The table below lists the outward shift of the neighbours, gap between filled and empty levels and maximum shift of a host atom of 16 point defects in crystals that contain oxygen, all calculated with PBEsol in the unnamed code.

```
crystal     crystal structure                                               defect  mean outward shift of neighbours (Å)  gap between filled and empty levels (eV)  max. shift of a host atom (Å)
MgZn2O3                P6_3mc                  Zn-on-Mg antisite, cell of 48 atoms                                  0.01                                     1.246                            0.0
NiWO4                    P2/c                         Ni vacancy, cell of 23 atoms                                  0.13                                     0.000                            0.2
Mg4SiGeO8                 I-4           O vacancy (next to 1 Si), cell of 27 atoms                                 -0.16                                     2.556                            0.2
Zr2HfTiO8               I-42m                  Ti-on-Zr antisite, cell of 48 atoms                                 -0.17                                     3.143                            0.2
ZrHf2TiO8                  Pm           O vacancy (next to 1 Ti), cell of 23 atoms                                  0.01                                     0.451                            0.2
ScGaCu2O4               P-3m1                         Ga vacancy, cell of 31 atoms                                  0.18                                     0.000                            0.2
Na3LiAl4O8                 C2           Na vacancy (site 2 of 2), cell of 31 atoms                                  0.08                                     0.000                            0.3
Si2SnO6                    C2                         Sn vacancy, cell of 35 atoms                                  0.05                                     0.284                            0.3
Al2CoO4                spinel                          O vacancy, cell of 55 atoms                                 -0.07                                     0.642                            0.3
AlGaO3                     Cm           Ga vacancy (6-fold site), cell of 29 atoms                                  0.19                                     0.024                            0.4
MgZnO2                   C2/m  O vacancy (next to 4 Mg and 2 Zn), cell of 23 atoms                                 -0.04                                     1.332                            0.4
Na2WO4                 spinel                          W vacancy, cell of 55 atoms                                 -0.50                                     2.201                            0.5
ScAlIn2O6               P-6m2                         Sc vacancy, cell of 39 atoms                                  0.07                                     0.000                            0.5
ScGaSiGeO7                 P1            O vacancy (site 5 of 7), cell of 32 atoms                                 -0.37                                     3.372                            0.6
SnSiO4                     P2            O vacancy (site 1 of 6), cell of 35 atoms                                  0.13                                     2.283                            0.6
YNbO4                    P2/c                         Nb vacancy, cell of 23 atoms                                  0.24                                     0.000                            0.7
```

The mean gap between filled and empty levels is 2.124 eV for the 4 crystals that contain silicon and 0.753 eV for all the others. There is a general tendency here: where the gap between filled and empty levels is larger, the outward shift of the neighbours is usually smaller. This does not hold for the O vacancy in SnSiO4 and the O vacancy in ZrHf2TiO8. The gap between filled and empty levels of the O vacancy in SnSiO4 is larger (2.283 eV against 0.451 eV), but its outward shift of the neighbours of 0.13 Å is larger than the 0.01 Å of the O vacancy in ZrHf2TiO8.